Computed ionisation energy, maximum atomic spin moment, surface energy and electron affinity for films with (110) faces

We calculated the ionisation energy, maximum atomic spin moment, surface energy and electron affinity of 8 films with (110) faces with r2SCAN, running the calculations in the unnamed plane-wave code. The table gathers the results.

```
crystal         crystal structure    film  ionisation energy (eV)  max. spin moment of an atom (μB)  surface energy (J/m²)  electron affinity (eV)
NiMoO4(110)                  Cmcm   9.4 Å                   5.282                              1.71                   2.27                    4.14
NiWO4(110)                   P2/c  10.6 Å                   7.782                              1.67                   0.98                    6.17
Ba2FeBiO6(110)              Fm-3m   5.8 Å                   5.491                              2.18                   0.62                    4.28
TaCrO4(110)                I4_1md   4.6 Å                   6.547                              2.34                   1.38                    4.74
Cs2TlMoF6(110)              Fm-3m  13.5 Å                   3.540                              1.69                   0.22                    1.79
MgVO3(110)                   Cmcm  14.0 Å                   4.470                              0.79                   1.29                    3.11
NbVO4(110)                 I4_1md   4.7 Å                   5.631                              1.45                   1.08                    4.77
NiAsO4(110)                I4_1md  13.2 Å                   7.527                              1.00                   0.77                    7.37
```

- For maximum atomic spin moment, the table runs from 0.79 μB for MgVO3(110) up to 2.34 μB for TaCrO4(110).
- For electron affinity and maximum atomic spin moment, this table shows no clear relation.
- A close match in electron affinity does not mean a close match in maximum atomic spin moment. With 4.74 eV and 4.77 eV, TaCrO4(110) and NbVO4(110) are nearly equal in electron affinity, yet their maximum atomic spin moment is 2.34 μB and 1.45 μB.